The following table gives calculated values for the Fermi velocity and lattice parameter a of 16 crystals of the WC type. All values come from LAK calculations performed in VASP 6.6.1.

\begin{tabular}{lrr}
\hline
crystal & mean Fermi velocity (×10⁵ m/s) & a (Å) \\
\hline
AlP & 13.2 & 3.572 \\
BeAl & 12.6 & 2.675 \\
WN & 7.2 & 2.860 \\
WP & 7.0 & 3.249 \\
TaAl & 6.5 & 2.948 \\
MoN & 6.1 & 2.889 \\
NbAl & 5.6 & 2.959 \\
MoC & 5.5 & 2.934 \\
HfAl & 4.2 & 3.107 \\
VAl & 3.9 & 2.757 \\
PtRu & 3.5 & 2.799 \\
CrN & 3.2 & 2.693 \\
LuHf & 3.1 & 3.376 \\
ZrN & 3.0 & 3.163 \\
VSe & 3.0 & 3.345 \\
TiSe & 2.3 & 3.454 \\
\hline
\end{tabular}

At the upper end of the range of lattice parameters a stands AlP with 3.572 Å, and at the lower end BeAl with 2.675 Å. The lattice parameter a and the Fermi velocity show no evident connection across these crystals. Although the lattice parameter a of BeAl (2.675 Å) is close to that of CrN (2.693 Å), the two differ markedly in Fermi velocity, with 12.6 ×10⁵ m/s and 3.2 ×10⁵ m/s. Replacing one element by its heavier congeners gives CrN 2.693 Å, MoN 2.889 Å, WN 2.860 Å, and the lattice parameter a changes direction along the way.